# Computed band gaps of crystals of space group Pa-3

We calculated the band gaps of 8 crystals of space group Pa-3. The method was WC, and the program was FLEUR. The results are in the table. A prior relaxation with r2SCAN supplied the crystal structures. We did not calculate the mean atomic mass. We read it off the chemical formula.

| crystal | mean atomic mass (u) | band gap (eV) |
|---|---|---|
| SiO2 | 20.03 | 4.50 |
| MgH2 | 8.77 | 2.44 |
| ZnO2 | 32.46 | 2.22 |
| MgTe2 | 93.17 | 1.10 |
| RuS2 | 55.06 | 0.69 |
| PtBi2 | 204.35 | 0.00 |
| PdAs2 | 85.42 | 0.00 |
| RuO2 | 44.36 | 0.00 |

A larger band gap generally went with a lower mean atomic mass. This was a tendency, not a strict rule. The tendency failed for MgTe2 and RuO2. MgTe2 had a larger band gap (1.10 eV against 0.00 eV). But its mean atomic mass of 93.17 u was higher than the 44.36 u of RuO2.